Density, mean nearest-neighbour distance and band gap across a set of crystals of space group I-4m2 that contain oxygen

The following table summarises calculated density, mean nearest-neighbour distance and band gap for 12 crystals of space group I-4m2 that contain oxygen, obtained with LDA in SIESTA.

```
crystal	density (g/cm³)	mean nearest-neighbour distance (Å)	band gap (eV)
HfTiO4	6.53	1.9629	2.2
HfVO4	6.82	1.9301	0.0
Ti2SiGeO8	4.55	1.7283	2.8
SiSn2O2	5.37	2.1762	0.0
GeSn2O2	5.96	2.1897	0.0
Hf2SiGeO8	7.44	1.7533	4.8
ZrHfSi2O8	5.96	1.7008	4.7
ScNbSi2O8	4.41	1.6915	2.9
ZrTiO4	4.49	1.9653	2.2
NbVO4	4.95	1.9588	0.0
Zr2SiGeO8	5.12	1.7578	4.6
ScNbSiGeO8	4.80	1.7457	3.1
```

For Ti2SiGeO8 2.8 eV, Zr2SiGeO8 4.6 eV, Hf2SiGeO8 4.8 eV, each step down the group of the varying element raises the band gap. The band gap and the mean nearest-neighbour distance broadly move in opposite directions. Where the band gap is larger, the mean nearest-neighbour distance is usually smaller. Comparing Hf2SiGeO8 with ScNbSi2O8 shows a departure from the tendency: Hf2SiGeO8 has the larger band gap (4.8 eV versus 2.9 eV) but the larger mean nearest-neighbour distance (1.7533 Å versus 1.6915 Å).